**Calculated maximum zone-centre phonon frequency without LO shift, mean nearest-neighbour distance and minimum optical phonon frequency for crystals that contain nickel**

Below, maximum zone-centre phonon frequency without LO shift, mean nearest-neighbour distance and minimum optical phonon frequency for 10 crystals that contain nickel. All of it was calculated in the unnamed plane-wave code at the PBEsol level.

| crystal | structure | max. phonon at Γ, no LO shift (cm⁻¹) | mean nearest-neighbour distance (Å) | min. optical phonon at Γ (cm⁻¹) |
|---|---|---|---|---|
| NiAsO4 | I4_1md | 732.70 | 1.8281 | 87.75 |
| NiPdO2 | R-3m | 621.10 | 1.9333 | 147.64 |
| GaNiCu | P3m1 | 259.30 | 2.4595 | 106.42 |
| FeNi | P4/mmm | 301.75 | 2.4681 | 213.47 |
| CaZnNiP2 | I-4m2 | 305.69 | 2.4808 | 69.42 |
| Ti3Ni2 | P-3m1 | 260.80 | 2.4963 | 150.97 |
| Ti2Ni | I4/mcm | 300.46 | 2.5057 | 137.93 |
| Al4NiPt3 | R3 | 372.18 | 2.5074 | 99.17 |
| NiSn | Pnma | 221.12 | 2.5188 | 85.44 |
| Ni4AgSn2Sb | I4/mmm | 218.53 | 2.5507 | −101.65 |

A larger mean nearest-neighbour distance usually comes with a lower maximum zone-centre phonon frequency without LO shift here, with some exceptions. Al4NiPt3 breaks this: its mean nearest-neighbour distance is larger than that of GaNiCu, 2.5074 Å against 2.4595 Å, yet its maximum zone-centre phonon frequency without LO shift is higher, 372.18 cm⁻¹ against 259.30 cm⁻¹. Looking at mean nearest-neighbour distance, the range runs from 1.8281 Å for NiAsO4 up to 2.5507 Å for Ni4AgSn2Sb. A minus sign on a phonon frequency here marks an imaginary frequency. If one shows up, this form of the structure is not stable.